I calculated the minimum direct gaps of 8 crystals that contain aluminium with HSE06 in VASP, and the results are in the table below. I should mention that the geometries were relaxed with r2SCAN before these calculations were done. The mean atomic mass is given by the formula alone, so it is not a calculated result.

\begin{tabular}{lrrr}
\hline
crystal & structure & minimum direct gap (eV) & mean atomic mass (u) \\
\hline
LiAlC2O6 & R-3 & 7.3 & 15.4 \\
Sc6AlGaN8 & C2 & 1.6 & 29.9 \\
Y2AlInN4 & P3m1 & 2.1 & 47.0 \\
AlIn2N3 & Immm & 2.3 & 49.8 \\
Al4SbAs2P & P-42m & 1.2 & 51.3 \\
AlIn5N6 & P3m1 & 0.9 & 57.1 \\
AlGa4Sb2As3 & R3m & 0.3 & 77.4 \\
AlTlAsP & R3m & 0.8 & 84.3 \\
\hline
\end{tabular}

Looking down the columns, the crystals with the higher mean atomic mass usually have the smaller minimum direct gap. Compare AlIn2N3 and Sc6AlGaN8: the mean atomic mass is higher for AlIn2N3 (49.8 u, against 29.9 u), but the minimum direct gap is larger (2.3 eV, against 1.6 eV). Taking the 3 crystals that contain arsenic on their own, their minimum direct gap averages 0.8 eV, against 2.8 eV for the rest.

Some of these crystals exist only on paper, and calculations like these don't show which of them can actually be made.